Crystals of space group P6_3/mmc and their computed mean nearest-neighbour distance, density and density of states near the Fermi level

For 9 crystals of space group P6_3/mmc, we calculated mean nearest-neighbour distance, density and density of states near the Fermi level with rev-vdW-DF2 as implemented in VASP 6.6.1, and the results are collected below.

| crystal | mean nearest-neighbour distance (Å) | density (g/cm³) | DOS within 0.2 eV of the Fermi level (states/eV per atom) |
|---|---|---|---|
| ReTe2 | 2.70 | 9.38 | 0.90 |
| Ni2Si | 2.33 | 7.40 | 0.57 |
| VS2 | 2.35 | 3.74 | 0.56 |
| TiS2 | 2.44 | 3.28 | 0.38 |
| Cu | 2.55 | 9.00 | 0.30 |
| FeTe2 | 2.61 | 7.31 | 0.79 |
| Cr2SbP2 | 2.39 | 6.44 | 1.01 |
| GaMo2C | 2.27 | 8.58 | 0.58 |
| Mn2AsP2 | 2.30 | 6.35 | 0.73 |

In this table, the density and the density of states near the Fermi level show no clear relation to each other. The density of states near the Fermi level runs from 0.30 states/eV per atom for Cu up to 1.01 states/eV per atom for Cr2SbP2.